## Films with (010) faces that contain tin and their calculated ionisation energy and surface energy relative to the bulk and H2

PBEsol calculations with VASP were performed for 8 films with (010) faces that contain tin, and the resulting ionisation energy and surface energy relative to the bulk and H2 are given in the table.

| crystal | crystal structure | film | ionisation energy (eV) | surface energy against bulk and H2 (J/m²) |
|---|---|---|---|---|
| SiGe2Sn(010) | Fmm2 | 14.8 Å, H-capped | 4.33 | 0.42 |
| Ge5Sn(010) | Imm2 | 18.5 Å, H-capped | 4.13 | 0.36 |
| Si3Sn(010) | Fmm2 | 14.4 Å, H-capped | 4.36 | 0.31 |
| SiGe4Sn(010) | Imm2 | 4.1 Å, H-capped | 4.71 | 0.30 |
| Si2Ge3Sn(010) | Imm2 | 18.2 Å, H-capped | 4.11 | 0.26 |
| Si3Ge2Sn(010) | Imm2 | 4.0 Å, H-capped | 4.74 | 0.24 |
| SiSn(010) | Cm | 8.4 Å, H-capped | 4.55 | 0.23 |
| Si5Sn(010) | Imm2 | 17.8 Å, H-capped | 4.26 | 0.19 |

Among the crystals listed, Si3Ge2Sn(010) exhibits the highest ionisation energy, at 4.74 eV, while Si2Ge3Sn(010) exhibits the lowest, at 4.11 eV. For the crystals considered here, ionisation energy and surface energy relative to the bulk and H2 vary largely independently of each other. Although the ionisation energies of Ge5Sn(010) and Si2Ge3Sn(010) are almost equal, at 4.13 eV and 4.11 eV, their surface energies relative to the bulk and H2 differ markedly, at 0.36 J/m² and 0.26 J/m².